Young's modulus, elastic constant C13 and density, calculated for crystals that contain bismuth

Using PET-OMAD-S in UPET, the Young's modulus, elastic constant C13 and density were calculated for 11 crystals that contain bismuth, and the results are tabulated below.

```
crystal            Young's modulus (GPa)  C13 (GPa)  density (g/cm³)
Ga3Bi2Sb (P3m1)                    50.09         25            6.777
GaIn5Bi6 (P-4m2)                   35.75         32            9.237
CaCd2BiAs (P3m1)                   46.31         27            6.868
Ga5BiSb4 (I-4m2)                   61.08         36            5.960
RhBi (NiAs type)                  115.92         92           12.600
ZnSiBiAs (R3m)                     59.47         22            6.122
Bi4SbAs3 (R3m)                     56.04         29            8.512
Ca5Bi3 (P6_3/mcm)                  58.35         16            5.468
Ca4Li2PbBi (R-3m)                  44.74         11            4.408
Bi4Sb3As (R3m)                     54.18         27            8.467
Y5Bi3 (P6_3/mcm)                   85.45         27            7.923
```

As a tendency, a higher elastic constant C13 goes with a higher density. Compare Ga5BiSb4 with Bi4Sb3As: the elastic constant C13 is 36 GPa against 27 GPa, so higher for Ga5BiSb4, while the density of Ga5BiSb4 is lower, 5.960 g/cm³ against 8.467 g/cm³. The 3 crystals that contain calcium have a mean density of 5.581 g/cm³, against 8.200 g/cm³ for the others. The highest density belongs to RhBi and the lowest density to Ca4Li2PbBi.